Data set on crystals of space group P-6m2, with densities of states near the Fermi level

This entry records densities of states near the Fermi level of 7 crystals of space group P-6m2. The values were calculated with vdW-DF2, using SIESTA. The structures used here came from an earlier relaxation with rev-vdW-DF2. The mean atomic mass came from the formula, not from the calculations.

\begin{tabular}{lrr}
\hline
crystal & mean atomic mass (u) & DOS within 0.2 eV of the Fermi level (states/eV per atom) \\
\hline
Mn2SeSO & 47.4 & 0.449 \\
NbFeS4 & 46.2 & 0.696 \\
VReSe4 & 92.2 & 0.707 \\
VWSe4 & 91.8 & 0.141 \\
Ni2SeSO & 48.9 & 0.727 \\
Fe2SeSO & 47.7 & 1.318 \\
Ga2SeSO & 53.3 & 0.154 \\
\hline
\end{tabular}

Sorting by density of states near the Fermi level gave no clear order in mean atomic mass. With a density of states near the Fermi level of 0.696 states/eV per atom, NbFeS4 was close to VReSe4 at 0.707 states/eV per atom. In mean atomic mass, however, the two stood apart, at 46.2 u and 92.2 u.